The table lists the net spin moments per atom of 9 crystals that contain cobalt, calculated with LDA in CP2K. The crystal structures had been relaxed beforehand with PBE. The mean atomic mass requires no calculation, since it is fixed by the chemical formula.

```
crystal             mean atomic mass (u)  net moment per atom (μB)
Al2CoO4 (spinel)                    25.3                      0.00
Al2CoAg (P4/mmm)                    55.2                      0.13
Al3Co4Si (R3)                       43.1                      0.18
CoSb2O4 (P4_2/mbc)                  52.3                      0.43
FeCo2Ni (P4/mmm)                    58.1                      1.66
FeCo3 (Cu3Au type)                  58.2                      1.90
FeCo (C2/m)                         57.4                      2.24
FeCo (Imma)                         57.4                      2.25
FeCo (CsCl type)                    57.4                      2.31
```

A higher mean atomic mass generally goes with a larger net spin moment per atom in this set. The tendency does not hold for FeCo3 relative to FeCo (CsCl type): with 58.2 u against 57.4 u, FeCo3 has the higher mean atomic mass, but its net spin moment per atom of 1.90 μB is smaller than that of FeCo (CsCl type), 2.31 μB. Another exception is found in FeCo2Ni relative to FeCo (C2/m): the mean atomic mass is higher for FeCo2Ni (58.1 u versus 57.4 u), whereas the net spin moment per atom is smaller for FeCo2Ni (1.66 μB versus 2.24 μB). The mean net spin moment per atom is 2.07 μB among the 5 crystals that contain iron and 0.18 μB among the remainder.